The table below lists volume per atom, band gap and density for 12 crystals that contain oxygen, calculated with AM05 in VASP 6.6.1. Note on the mass column: it is determined by the formula and involves no calculation.

```
crystal           structure  volume per atom (Å³)  band gap (eV)  mean atomic mass (u)  density (g/cm³)
SrLa2TiO6               R32                 17.16          2.312                 50.93              4.9
BaSnO3     cubic perovskite                 14.19          0.674                 60.81              7.1
Zr3HfO8                C2/m                 12.65          3.618                 48.35              6.3
NaInO2                 R-3m                 12.57          2.059                 42.45              5.6
ZnO                P4_2/mmc                 11.98          0.000                 40.69              5.6
NbWO4               P-42_1m                 11.53          0.000                 56.79              8.2
TiTaO4              P-42_1m                 11.18          0.000                 48.80              7.2
YAlO3                  R-3c                 10.06          5.068                 32.78              5.4
AlCuO2                 R-3m                  9.95          1.969                 30.63              5.1
HfTiSi2O8              Cmmm                  9.61          1.317                 34.21              5.9
NiO                    R-3m                  8.71          0.517                 37.35              7.1
BNO4                    I-4                  8.14          6.457                 14.80              3.0
```

Mean atomic mass tends to follow volume per atom: the entries with a larger volume per atom mostly show a higher mean atomic mass. The tendency breaks for Zr3HfO8 and NbWO4. Although the volume per atom of Zr3HfO8 (12.65 Å³) is larger than that of NbWO4 (11.53 Å³), the mean atomic mass of Zr3HfO8 (48.35 u) is lower than that of NbWO4 (56.79 u). The largest volume per atom in the table belongs to SrLa2TiO6 (17.16 Å³), the smallest to BNO4 (8.14 Å³).

Band gaps from AM05 are usually smaller than measured ones.